What follows is a table of 16 crystals that contain tin together with their minimum direct gaps. The values are not measured but calculated, using mBJ as implemented in VASP. It should be said that the structures were not relaxed in these calculations but had been relaxed beforehand with PBEsol. Of the quantities in the table, only the mean atomic mass is not a calculated result, being given by the formula of each crystal.

| crystal | minimum direct gap (eV) | mean atomic mass (u) |
|---|---|---|
| Si3SnO8 (C2) | 5.75 | 28 |
| Li2Sn2O5 (Ccc2) | 3.81 | 37 |
| TiMn2SnO6 (R3) | 1.77 | 37 |
| SnSiO4 (C222_1) | 5.25 | 35 |
| BaSrZrSnO6 (F-43m) | 5.42 | 53 |
| Si5Sn (Imm2) | 1.07 | 43 |
| HfGe2SnO6 (P4/m) | 2.73 | 54 |
| HfZn2SnO6 (R3) | 4.39 | 52 |
| TiSnO4 (I4_1/amd) | 3.98 | 38 |
| Si15Sn (Amm2) | 0.95 | 34 |
| MgSnO3 (I4/mcm) | 3.55 | 38 |
| CdCo2SnO6 (R3) | 3.03 | 44 |
| SrHf2SnO6 (P4/mmm) | 3.80 | 66 |
| HfCd2SnO6 (P4/m) | 3.33 | 62 |
| Ba2TiSnO6 (P4/mmm) | 3.01 | 54 |
| Ti2CdSnO6 (R3) | 2.23 | 42 |

The largest minimum direct gap in the table belongs to Si3SnO8 and the smallest to Si15Sn, the two values being 5.75 eV and 0.95 eV. In this table the minimum direct gap does not follow the mean atomic mass in any evident manner.